## Point defects in crystals that contain zirconium compared by distance to the site's neighbours and change in volume per atom

Below you'll find distance to the site's neighbours and change in volume per atom for 10 point defects in crystals that contain zirconium. These are calculated values (CHGNet 0.3.0, run in the chgnet package).

\begin{tabular}{lrrrr}
\hline
crystal & crystal structure & defect & mean distance to neighbours (Å) & change in volume (\%) \\
\hline
Zr3GeO8 & I-42m & V-doped, cell of 24 atoms & 2.178 & -2.27 \\
ZrSn3O8 & Immm & Ti-doped, cell of 24 atoms & 2.016 & -1.91 \\
ZrTiC2 & R-3m & 14.3\% W & 2.205 & 0.19 \\
Zr2AlC & P6\_3/mmc & 12.5\% B & 2.363 & 0.61 \\
ZrHf3CN3 & R3m & B-doped, cell of 32 atoms & 2.326 & 0.72 \\
Zr2HfTiO8 & C222 & 12.5\% N & 2.106 & 1.19 \\
ZrHfO4 & P2\_1/m & 12.5\% F & 2.191 & 1.76 \\
ZrZn2Al & P4/mmm & 25\% Cd & 2.946 & 2.08 \\
ZrHfCN & R3m & 25\% Bi & 2.453 & 3.07 \\
ZrHfSi2O8 & I-4m2 & 16.7\% Sb & 1.872 & 3.65 \\
\hline
\end{tabular}

The change in volume per atom and the distance to the site's neighbours don't appear to be related in any obvious way here. The 5 crystals that contain oxygen have a mean distance to the site's neighbours of 2.073 Å. The rest come to 2.459 Å. The largest distance to the site's neighbours here belongs to ZrZn2Al with 25% Cd, at 2.946 Å. The smallest distance to the site's neighbours belongs to ZrHfSi2O8 with 16.7% Sb, at 1.872 Å.